Data for crystals that contain tellurium: calculated effective electron mass and effective hole mass

We calculated the effective electron mass and effective hole mass of 11 crystals that contain tellurium with LDA. The calculations were run in Quantum ESPRESSO, and the results are collected in the table below. All structures were first relaxed with PBE+D3(BJ). Only then were the listed properties calculated, with a different method. The mean atomic mass is not a result of the calculations. It follows directly from the chemical formula.

| crystal | mean atomic mass (u) | electron mass (mₑ) | hole mass (mₑ) |
|---|---|---|---|
| W2Te3Se (P-6m2) | 138 | 0.45 | 0.55 |
| MoTeSe (P6_3mc) | 101 | 0.48 | 1.02 |
| WMoTe2S2 (P3m1) | 100 | 0.48 | 0.81 |
| Mo4Te3Se5 (P3m1) | 97 | 0.56 | 1.16 |
| Mo2TeSe3 (P3m1) | 93 | 0.51 | 1.14 |
| WMoTeSeS2 (P3m1) | 92 | 0.52 | 0.86 |
| Ga4TeSe2S (R3m) | 75 | 0.09 | 0.30 |
| Al2TeSe (R3m) | 65 | 0.34 | 0.31 |
| Al4Te2SeS (P31m) | 59 | 0.51 | 0.34 |
| Al4Te2SeS (P3) | 59 | 0.52 | 0.33 |
| Al4TeSe2S (R3m) | 53 | 0.42 | 0.30 |

As a rule, crystals with a larger effective hole mass also have a larger effective electron mass, though the tendency is not strict. One exception is MoTeSe. Its effective hole mass is larger than that of Al4Te2SeS (P3) (1.02 mₑ against 0.33 mₑ), yet its effective electron mass is smaller (0.48 mₑ against 0.52 mₑ). WMoTe2S2 and Al4Te2SeS (P31m) likewise go against the tendency. Of the two, WMoTe2S2 has the larger effective hole mass (0.81 mₑ, compared with 0.34 mₑ for Al4Te2SeS (P31m)), and still its effective electron mass of 0.48 mₑ is smaller than the 0.51 mₑ of Al4Te2SeS (P31m).